**Density, lattice parameter a and band gap for a set of crystals of space group P-43m**

The following table gathers calculated density, lattice parameter a and band gap for 13 crystals of space group P-43m. The calculations were performed in CP2K 2026.2 at the optB88-vdW level. The column giving the mean atomic mass is derived from the formula, not from the calculations.

| crystal | density (g/cm³) | mean atomic mass (u) | a (Å) | band gap (eV) |
|---|---|---|---|---|
| CuBC4N4 | 1.9 | 17.8 | 5.418 | 3.32 |
| Mg4ZrN4 | 3.3 | 27.2 | 4.972 | 2.35 |
| Al3GaP4 | 2.7 | 34.3 | 5.506 | 1.73 |
| Si4Ge3C | 3.8 | 42.8 | 5.301 | 0.00 |
| Ga4PN3 | 5.2 | 44.0 | 4.817 | 0.00 |
| Al4As3P | 3.3 | 45.5 | 5.672 | 1.61 |
| Ga4P3N | 4.3 | 48.2 | 5.289 | 0.00 |
| SiSn3C4 | 6.0 | 54.0 | 4.918 | 1.85 |
| Ga4As3P | 4.8 | 66.8 | 5.709 | 0.23 |
| SiGe4Sn3 | 4.9 | 84.3 | 6.099 | 0.00 |
| In4As3P | 5.1 | 89.4 | 6.157 | 0.00 |
| Ga4BiSb3 | 5.7 | 106.6 | 6.303 | 0.00 |
| In4BiSb3 | 5.6 | 129.2 | 6.725 | 0.00 |

The lattice parameter a and the mean atomic mass broadly rise together: where the one is larger, the other is usually higher as well. The tendency does not hold for Al3GaP4 and SiSn3C4. Although the lattice parameter a of Al3GaP4 is larger (5.506 Å as against 4.918 Å), its mean atomic mass of 34.3 u is lower than the 54.0 u of SiSn3C4. At 6.725 Å, the lattice parameter a of In4BiSb3 is the largest in the table, whereas that of Ga4PN3, at 4.817 Å, is the smallest.